### Calculated density and formation energy for crystals of three elements

The density and formation energy tabulated here were calculated for 9 crystals of three elements. The calculations used r2SCAN and were run in the unnamed code.

```
crystal          structure  density (g/cm³)  formation energy (eV/atom)
K3Li3Bi2             P-6m2              3.4                     -0.3995
SrMgO4              P2_1/c              4.1                     -1.9131
Ge3SnC4               R-3m              5.9                      0.6210
LaTiO3    cubic perovskite              6.4                     -3.4815
AlIn3O6                 Cm              6.4                     -2.0532
GePb2C                 R3m              8.2                      0.9598
HfWSi4                F222              8.9                     -0.3239
Th2SiGe             Pmc2_1              9.3                     -0.7582
CuAu2Sn3              R-3c             10.4                     -0.0806
```

Within this set, knowing the density of a crystal says little about its formation energy. Of the crystals listed, CuAu2Sn3 has the highest density, at 10.4 g/cm³, and K3Li3Bi2 the lowest density, at 3.4 g/cm³. Averaged over the 3 crystals that contain oxygen, the density is 5.6 g/cm³. For the remaining crystals the average is 7.7 g/cm³.